The table lists change in volume per atom and distance to the site's neighbours for 15 point defects in crystals that contain cadmium. All values were calculated with CHGNet 0.3.0 in the chgnet package.

```
crystal        crystal structure                                                             defect  change in volume (%)  mean distance to neighbours (Å)
In2Cd3SnO8                    Cm                                         Hg-doped, cell of 28 atoms                 1.493                           2.5737
CdSnO3                       R32                                         Al-doped, cell of 30 atoms                −2.828                           1.9796
MgCd2S3                    I-4m2                                         Sb-doped, cell of 30 atoms                 2.233                           2.8085
Mg2CdO3                    I-4m2                                                             10% Cu                −0.133                           2.0316
CdF2                      I4/mmm                   4.17% O, −1.2% biaxial strain in the (001) plane                 0.142                           2.3267
Zn3Cd2O5                   I-4m2                                                           16.7% In                 2.818                           2.1062
Mg2ZnCdS2O2                   Pm                                                            12.5% N                 0.675                           2.0145
CdTe                    wurtzite                                         As-doped, cell of 36 atoms                −1.291                           2.6420
Cd2Hg3Te3Se2                  Cm                                         Sb-doped, cell of 30 atoms                 0.921                           2.7953
Mg2ZnCd2HgTe6                 C2                                         Bi-doped, cell of 36 atoms                 1.232                           2.9953
Cd3Hg2Te3Se2                 R3m                                         Ag-doped, cell of 30 atoms                −0.547                           2.8190
CdPbSe2                   P6_3mc                                         Al-doped, cell of 32 atoms                −0.925                           2.4049
CdP2                      Pna2_1                                         Ge-doped, cell of 24 atoms                 0.967                           2.3489
Cs2CdPbCl6                P4/mmm                                          S-doped, cell of 40 atoms                −0.517                           2.5973
Zn3CdSeS3                     Pm  Bi-doped, +1% biaxial strain in the (001) plane, cell of 32 atoms                 1.560                           2.6809
```

Zn3Cd2O5 with 16.7% In has the largest change in volume per atom in the table, 2.818 %. Al-doped CdSnO3 has the smallest change in volume per atom, −2.828 %. The distance to the site's neighbours and the change in volume per atom show no clear relation here. As-doped CdTe and Bi-doped Zn3CdSeS3 nearly match in distance to the site's neighbours, at 2.6420 Å and 2.6809 Å. They differ clearly in change in volume per atom, at −1.291 % and 1.560 %. The 4 crystals that contain zinc have a mean change in volume per atom of 1.571 %. The rest average −0.044 %.